# Results for sheets that contain tin: effective hole mass and band gap

The table below lists the effective hole mass and band gap I have calculated so far for 19 sheets that contain tin, using r2SCAN+rVV10 in VASP 6.6.1.

| crystal | form | hole mass (mₑ) | band gap (eV) |
|---|---|---|---|
| SnPbTe2 | 3 layers | 0.12 | 0.32 |
| SnSb2Te2Se2 | single layer | 0.30 | 0.57 |
| GeSnSb4Te8 | single layer | 0.38 | 0.61 |
| PtSnSe4 | 3 layers | 0.37 | 0.67 |
| SnBiSbTe4 | single layer | 0.18 | 0.86 |
| GeSn2Se3S3 | single layer | 0.53 | 0.88 |
| Ge5Sn3Se4S4 | single layer | 0.47 | 1.03 |
| SnSe2 | single layer | 0.36 | 1.10 |
| SnSeS | 2 layers | 0.41 | 1.11 |
| SnSe | 2 layers | 0.23 | 1.15 |
| PtSn2Se3S3 | 2 layers | 0.41 | 1.19 |
| ZnGeSn2O4 | 2 layers | 0.91 | 1.38 |
| Sn2SeS3 | single layer | 0.47 | 1.44 |
| SnPS3 | 2 layers | 0.52 | 1.81 |
| SnS2 | 5 layers | 2.69 | 1.83 |
| MgSnP2S6 | 2 layers | 0.87 | 1.98 |
| NbSn2BiO6 | 2 layers | 0.66 | 2.03 |
| GeSnS3 | single layer | 1.80 | 2.23 |
| HfSnO3 | single layer | 1.65 | 3.95 |

- Among these results, SnPbTe2 has the smallest effective hole mass (0.12 mₑ) and SnS2 the largest effective hole mass (2.69 mₑ).
- I see a general tendency for a larger band gap to go with a larger effective hole mass.
- The trend does not hold for PtSn2Se3S3 and GeSn2Se3S3. Although the band gap of PtSn2Se3S3 is larger (1.19 eV compared with 0.88 eV), its effective hole mass of 0.41 mₑ is smaller than the 0.53 mₑ of GeSn2Se3S3.
- The 9 crystals that contain selenium have a mean effective hole mass of 0.39 mₑ, while the others average 0.98 mₑ.